# Band gaps across a set of crystals of space group P-3m1

In GPAW, with HSE06@PBE, the band gaps were calculated for 7 crystals of space group P-3m1, and the table reports the results. All calculations start from structures previously relaxed with PBE. Mean atomic masses in the table follow directly from the formulas and are not results of the calculations.

```
crystal	mean atomic mass (u)	band gap (eV)
Cs2RbPb3I9	141	1.868
Cs2RbSn3I9	123	0.766
Cs2RbGe3I9	114	1.011
CsAg3O2	81	2.548
In2O3	56	1.883
SrMg2N2	33	2.779
Mg2GeO4	26	5.120
```

Taken over the whole table, a lower mean atomic mass is mostly found together with a larger band gap. With a band gap of 1.868 eV, Cs2RbPb3I9 exceeds Cs2RbSn3I9 (0.766 eV) in this respect, yet the mean atomic mass of Cs2RbPb3I9, 141 u, is higher than that of Cs2RbSn3I9, 123 u.

Although the band gap of Cs2RbPb3I9 (1.868 eV) is close to that of In2O3 (1.883 eV), the mean atomic masses are clearly apart, 141 u and 56 u. Of all entries, Mg2GeO4 shows the largest band gap and Cs2RbSn3I9 the smallest, with 5.120 eV and 0.766 eV respectively.

These results do not show whether each crystal can be made. Some are known only on paper.